Calculated net spin moments per atom for crystals of three elements

Below are calculated net spin moments per atom for 8 crystals of three elements. Method: BLYP, program: VASP 6.6.1. The geometries used here were relaxed with PBE first. Mean atomic mass comes from the formula alone, not from the calculations.

```
crystal	structure	mean atomic mass (u)	net moment per atom (μB)
CaMnO2	I4_1/amd	31.8	0.0
TiNbO4	I-4m2	34.1	0.1
TiMnP2	P-3m1	41.2	0.6
LaFeO3	R-3c	48.6	0.6
CsMn2B2	I4/mmm	52.9	0.7
BiFeO3	R3c	62.6	0.7
CsMn2P2	I4/mmm	60.9	0.7
Fe3Co2Ni	Cmmm	57.3	2.0
```

There is a rough trend. A higher mean atomic mass usually comes with a larger net spin moment per atom. This does not hold for BiFeO3 and Fe3Co2Ni, though: the mean atomic mass of BiFeO3 is higher (62.6 u compared with 57.3 u), yet its net spin moment per atom is smaller than that of Fe3Co2Ni (0.7 μB compared with 2.0 μB).

Of all the crystals here, CaMnO2 has the smallest net spin moment per atom, 0.0 μB, and Fe3Co2Ni the largest, 2.0 μB. Splitting the table: 3 crystals contain iron, and their mean net spin moment per atom is 1.1 μB, against 0.4 μB for the remaining ones.